This table gives the Poisson's ratio, longitudinal speed of sound, elastic constant C11 and elastic constant C44 of 7 crystals of space group P6_3/mmc. The figures were calculated, using PET-OMAD-S within UPET.

| crystal | Poisson's ratio | longitudinal speed of sound (km/s) | C11 (GPa) | C44 (GPa) |
|---|---|---|---|---|
| MoN2 | 0.256 | 8.77 | 481 | 199.5 |
| Ti3Al3C5 | 0.210 | 9.91 | 413 | 165.2 |
| Ti2Al3C4 | 0.211 | 9.96 | 398 | 160.0 |
| GaAuO2 | 0.337 | 4.89 | 245 | 34.0 |
| Ge | 0.218 | 4.68 | 120 | 37.0 |
| KCuTe | 0.240 | 3.54 | 90 | 12.7 |
| Li3Bi | 0.183 | 3.27 | 63 | 11.7 |

Of the crystals listed, Ti2Al3C4 has the highest longitudinal speed of sound (9.96 km/s) and Li3Bi the lowest (3.27 km/s). As a general trend, a crystal with a higher elastic constant C11 tends to have a higher longitudinal speed of sound too. Compare MoN2 with Ti2Al3C4. The elastic constant C11 is 481 GPa for MoN2 and 398 GPa for Ti2Al3C4, so MoN2 has the higher elastic constant C11, but its longitudinal speed of sound is lower: 8.77 km/s against 9.96 km/s.